I computed the maximum atomic spin moment and formation energy of 6 crystals of space group Cm that contain oxygen at the PBEsol level with SIESTA 5.4.2, and the table below summarizes the values. Unlike the other columns, the mean atomic mass was not calculated but obtained from the formula.

| crystal | max. spin moment of an atom (μB) | mean atomic mass (u) | formation energy (eV/atom) |
|---|---|---|---|
| TiNb2MoO8 | 0.720 | 38.14 | -2.549 |
| TiTaNbVO8 | 1.856 | 41.72 | -2.893 |
| MgCd2CoO4 | 2.417 | 46.51 | -1.324 |
| VW2MoO10 | 0.771 | 48.18 | -2.215 |
| TiTa2VO8 | 1.927 | 49.06 | -2.937 |
| Ta2MnFeO8 | 3.855 | 50.06 | -2.365 |

The mean atomic mass and the maximum atomic spin moment mostly rise together in this table: a higher mean atomic mass usually goes with a larger maximum atomic spin moment. This does not hold for VW2MoO10 and TiTaNbVO8. Although the mean atomic mass of VW2MoO10 is higher (48.18 u compared with 41.72 u), its maximum atomic spin moment of 0.771 μB is smaller than the 1.856 μB of TiTaNbVO8. The smallest maximum atomic spin moment in this set is that of TiNb2MoO8 (0.720 μB), and the largest is that of Ta2MnFeO8 (3.855 μB). Averaged over the 3 crystals that contain tantalum, the maximum atomic spin moment is 2.546 μB. For the remaining crystals, the mean is 1.303 μB.